This brief covers 9 crystals of space group P-62m. The density of states near the Fermi level, lattice parameter a and formation energy in the table come from my HSE06 calculations in the unnamed plane-wave code.

```
crystal	DOS within 0.2 eV of the Fermi level (states/eV per atom)	a (Å)	formation energy (eV/atom)
ZrRuSi	0.33	6.6657	-1.10
ZrTiSi	0.40	6.9958	-0.89
Pd2Si	0.16	6.4761	-0.87
TiNbSi	0.42	6.7632	-0.78
Ti3Nb3SiGe2	0.39	6.8040	-0.72
HfMoSi	0.70	7.0469	-0.67
Zr3Al3Cu2Pd	0.38	6.5819	-0.63
Al2Ni	0.29	6.8722	-0.47
Ta6Si2Ge	0.69	7.0863	-0.42
```

The lattice parameter a and the density of states near the Fermi level tend to rise together in this table. Compare Al2Ni with TiNbSi: Al2Ni has the larger lattice parameter a (6.8722 Å versus 6.7632 Å), but a density of states near the Fermi level (0.29 states/eV per atom) that is lower than that of TiNbSi (0.42 states/eV per atom).